## Bulk modulus, formation energy and volume per atom of crystals that contain phosphorus

The table lists 6 crystals that contain phosphorus with their bulk modulus, formation energy and volume per atom. All values come from PBE calculations run in GPAW 26.7.0.

| crystal | bulk modulus (GPa) | formation energy (eV/atom) | volume per atom (Å³) |
|---|---|---|---|
| TaNb3P4 (C2) | 193.5 | −1.0284 | 16.0 |
| LiHgP (half-Heusler) | 53.0 | −0.3153 | 19.6 |
| Al2AsP (P3m1) | 74.5 | −0.5475 | 22.2 |
| AlInAsP (Pmm2) | 64.5 | −0.3872 | 24.8 |
| Sc2PBr2Cl (Pmmm) | 56.5 | −1.4204 | 24.8 |
| Al3BiSbP (P3m1) | 52.2 | −0.1565 | 27.7 |

The formation energy and the bulk modulus tend to go opposite ways. A higher formation energy usually comes with a lower bulk modulus. There can be exceptions. Not every pair follows this. For Al2AsP, the formation energy is −0.5475 eV/atom, above the −1.4204 eV/atom of Sc2PBr2Cl. But the bulk modulus of Al2AsP is 74.5 GPa, which is higher than the 56.5 GPa of Sc2PBr2Cl. 3 of the crystals contain aluminium. Their average formation energy comes to −0.3637 eV/atom. The other crystals average −0.9214 eV/atom. Al3BiSbP has the highest formation energy here, −0.1565 eV/atom. Sc2PBr2Cl has the lowest, −1.4204 eV/atom.

These numbers do not show which crystals can actually be made. A few of them exist only on paper.